This table covers Fermi velocity, density of states near the Fermi level and lattice parameter a for 8 crystals of space group I4mm that contain ruthenium. The numbers come from calculations. They were run in VASP 6.6.1 with PBEsol. The atomic mass values are not results of the calculations. They follow from the composition in the formula.

| crystal | mean Fermi velocity (×10⁵ m/s) | DOS within 0.2 eV of the Fermi level (states/eV per atom) | mean atomic mass (u) | a (Å) |
|---|---|---|---|---|
| GaCuRu | 2.984 | 0.96 | 78.11 | 2.9827 |
| AlCuRu | 2.947 | 0.98 | 63.87 | 2.9838 |
| TiAlRu | 1.886 | 1.00 | 58.64 | 3.0919 |
| CoAgRu | 2.784 | 1.14 | 89.29 | 2.6574 |
| CoIrRu | 3.949 | 1.26 | 117.41 | 2.6425 |
| CoRhRu | 3.691 | 1.31 | 87.64 | 2.6192 |
| NiIrRu | 3.606 | 1.32 | 117.33 | 2.6636 |
| NiRhRu | 3.455 | 1.35 | 87.56 | 2.6392 |

- Among these crystals, CoIrRu has the highest Fermi velocity. TiAlRu has the lowest one.
- The Fermi velocity tends to follow the mean atomic mass. Crystals whose mean atomic mass is higher mostly have a Fermi velocity that is higher.
- An exception is CoAgRu compared with GaCuRu. Its mean atomic mass is higher: 89.29 u versus 78.11 u. Its Fermi velocity is lower: 2.784 ×10⁵ m/s versus 2.984 ×10⁵ m/s.
- CoAgRu and CoRhRu have nearly the same mean atomic mass: 89.29 u and 87.64 u. Their Fermi velocity differs clearly: 2.784 ×10⁵ m/s and 3.691 ×10⁵ m/s.